Table of transverse speed of sound, density, longitudinal speed of sound and Young's modulus for crystals that contain manganese

The table below lists transverse speed of sound, density, longitudinal speed of sound and Young's modulus for 17 crystals that contain manganese, calculated with MACE-MPA-0 in MACE 0.3.16.

| crystal | structure | transverse speed of sound (km/s) | density (g/cm³) | longitudinal speed of sound (km/s) | Young's modulus (GPa) |
|---|---|---|---|---|---|
| TiMn3O6 | R3 | 3.391 | 4.64 | 7.094 | 144 |
| NbMnO4 | Cmmm | 3.664 | 4.93 | 7.057 | 174 |
| Mn2NiSnO6 | R3 | 3.489 | 5.75 | 6.828 | 185 |
| MnMoN | I-4m2 | 3.438 | 8.08 | 5.920 | 238 |
| Mn2FeCo5 | I4/mmm | 2.985 | 8.25 | 5.742 | 193 |
| Mn3Al5Ag2 | P4/mmm | 2.683 | 5.87 | 5.353 | 113 |
| Li2MnSnS4 | I-42m | 2.410 | 2.97 | 4.634 | 45 |
| MnFePt6 | I4/mmm | 2.307 | 17.63 | 4.577 | 249 |
| MnAlFeAu | F-43m | 2.078 | 9.88 | 4.558 | 117 |
| Mn5NiGeSn | Amm2 | 2.537 | 8.17 | 4.245 | 129 |
| MgMnSe2 | R3m | 2.001 | 3.68 | 4.194 | 40 |
| NaLiMn2S4 | Pm | 1.599 | 2.54 | 3.776 | 18 |
| MnCoTeSe | P3m1 | 1.968 | 7.13 | 3.744 | 72 |
| MnCd3Se4 | Pmm2 | 1.606 | 5.03 | 3.420 | 35 |
| MnCdTe2 | C2/m | 1.686 | 6.56 | 3.305 | 49 |
| Mn2ZnIn8Cu | P422 | 1.650 | 7.60 | 3.243 | 55 |
| MnPbTe2 | C2/m | 1.619 | 7.22 | 3.113 | 50 |

In most pairs of crystals, the one with the higher transverse speed of sound also has the higher longitudinal speed of sound. MnCdTe2 and NaLiMn2S4 do not fit this pattern. Transverse speed of sound is higher for MnCdTe2 (1.686 km/s against 1.599 km/s), while its longitudinal speed of sound is lower (3.305 km/s against 3.776 km/s).